Crystals of space group P3m1: formation energy, mean nearest-neighbour distance and density

We look at the formation energy, mean nearest-neighbour distance and density of 12 crystals of space group P3m1. The numbers are calculated, not measured. The method is PBEsol, and the program is VASP 6.6.1.

```
crystal      formation energy (eV/atom)  mean nearest-neighbour distance (Å)  density (g/cm³)
Zn2CdS3                         −0.7226                               2.3485             4.47
Si7PbC8                          0.0624                               1.8993             4.63
HfSi2Ge3                         0.2478                               2.4433             5.34
AlB2Sb3                          0.3738                               2.3578             5.40
ZnCd3Te2Se2                     −0.4578                               2.6397             5.72
AlGaBiSb                         0.0091                               2.6897             5.86
MgCd2Hg3Se6                     −0.4832                               2.6303             6.48
Nb3VC2                          −0.4625                               2.1392             7.44
InAuO2                          −0.4702                               2.1481             8.65
Hf3V3C4                         −0.5248                               2.1107             9.77
CoNiPd2                          0.0690                               2.4954            10.79
Ta2CoCuSn2                      −0.0071                               2.6147            12.24
```

Of all crystals in the table, AlGaBiSb has the largest mean nearest-neighbour distance, at 2.6897 Å. The smallest mean nearest-neighbour distance belongs to Si7PbC8, at 1.8993 Å. The mean nearest-neighbour distance and the formation energy show no clear relation in this table.